The table below lists the band gaps of 11 crystals of space group P6_3/mmc that contain oxygen, as calculated with LAK in VASP. All structures used here were previously relaxed with r2SCAN. Unlike the other columns, the mean atomic mass is obtained from the formula alone and not from the calculations.

```json
[
  {"crystal": "GeO2", "band gap (eV)": 4.0, "mean atomic mass (u)": 34.88},
  {"crystal": "CuScO2", "band gap (eV)": 2.7, "mean atomic mass (u)": 35.12},
  {"crystal": "AlCuO2", "band gap (eV)": 2.4, "mean atomic mass (u)": 30.63},
  {"crystal": "BaMnO3", "band gap (eV)": 1.5, "mean atomic mass (u)": 48.05},
  {"crystal": "ScGaO3", "band gap (eV)": 3.8, "mean atomic mass (u)": 32.54},
  {"crystal": "SiO2", "band gap (eV)": 5.6, "mean atomic mass (u)": 20.03},
  {"crystal": "TlCuO2", "band gap (eV)": 0.0, "mean atomic mass (u)": 74.98},
  {"crystal": "GaCuO2", "band gap (eV)": 1.5, "mean atomic mass (u)": 41.32},
  {"crystal": "Zn4AlInO7", "band gap (eV)": 2.0, "mean atomic mass (u)": 39.64},
  {"crystal": "BaCoO3", "band gap (eV)": 0.0, "mean atomic mass (u)": 48.85},
  {"crystal": "GaInO3", "band gap (eV)": 2.5, "mean atomic mass (u)": 46.51}
]
```

In general, a larger band gap goes together with a lower mean atomic mass in this set, although the relation is not strict. An exception is GeO2 compared with AlCuO2: its band gap is larger, 4.0 eV against 2.4 eV, yet its mean atomic mass, 34.88 u, is higher than the 30.63 u of AlCuO2.